# Computed net spin moments per atom for crystals that contain iridium

The net spin moments per atom of 10 crystals that contain iridium were calculated with PBEsol in VASP 6.6.1, and the results are collected in the following table. The crystal structures used here had previously been relaxed with PBE. No calculation is needed for the mean atomic mass, which follows from the composition given by the formula.

```
crystal	structure	mean atomic mass (u)	net moment per atom (μB)
SrCaIr2O6	Amm2	61	0.027
Al6CoIr5	Cmmm	98	0.048
CeIrSi3	I4mm	83	0.058
LaMn2Ir2As12	C2/m	90	0.058
SrIrO3	Cmcm	66	0.072
Ir6MoSi6	P6/mmm	109	0.078
K4IrRuO6	C2	45	0.115
CaIrO3	Cmcm	56	0.135
Li4IrRuO6	C2	35	0.245
Na4IrRuO6	C2	40	0.249
```

No crystal in the table exceeds the net spin moment per atom of Na4IrRuO6 (0.249 μB), and none falls below that of SrCaIr2O6 (0.027 μB). Mean atomic mass and net spin moment per atom are negatively correlated in this set: crystals whose mean atomic mass is higher mostly have a smaller net spin moment per atom.

One exception concerns Ir6MoSi6 and SrCaIr2O6. The mean atomic mass is higher for Ir6MoSi6 (109 u) than for SrCaIr2O6 (61 u), whereas the net spin moment per atom is larger for Ir6MoSi6 (0.078 μB) than for SrCaIr2O6 (0.027 μB). Among the entries, 3 crystals contain ruthenium. Their mean net spin moment per atom is 0.203 μB, against 0.068 μB for the rest of the table. Replacing one element successively by those below it in its group does not shift the net spin moment per atom consistently in one direction (Li4IrRuO6 0.245 μB, Na4IrRuO6 0.249 μB, K4IrRuO6 0.115 μB).